## Log entry: work function and density of states near the Fermi level of films that contain sulfur

The numbers in this table are calculated, not measured: work function and density of states near the Fermi level for 13 films that contain sulfur, from PBE runs in SIESTA. The crystal structures were relaxed beforehand with PBEsol.

| crystal | crystal structure | film | work function (eV) | DOS within 0.2 eV of the Fermi level (states/eV per atom) |
|---|---|---|---|---|
| TlFeNiS2(100) | I-4m2 | 5.5 Å | 4.18 | 0.512 |
| Hf2S(10-10) | P6_3/mmc | 8.7 Å | 3.42 | 0.861 |
| Ti3S4(0001) | P6_3/m | 6.7 Å | 4.50 | 0.797 |
| MnCoS2(10-10) | P-3m1 | 5.7 Å | 4.96 | 0.700 |
| NiS(001) | rock salt | 18.6 Å | 5.04 | 0.773 |
| Hf3S4(001) | C2/m | 16.9 Å | 3.44 | 0.474 |
| NbVS4(010) | Cmmm | 12.4 Å | 5.29 | 0.680 |
| CuAsS(010) | Pnma | 7.5 Å | 4.96 | 0.303 |
| Ti2S2O(11-20) | P-6m2 | 6.7 Å | 4.03 | 0.602 |
| NiSbS(001) | P2_13 | 5.9 Å | 4.46 | 0.628 |
| NiCuSe2S2(110) | P2/m | 5.8 Å | 5.06 | 0.599 |
| NiS2(001) | Pa-3 | 11.0 Å | 4.75 | 0.700 |
| BaTaS3(10-10) | P6_3/mmc | 17.7 Å | 2.88 | 0.284 |

Sorting by density of states near the Fermi level leaves the work function column without any clear trend.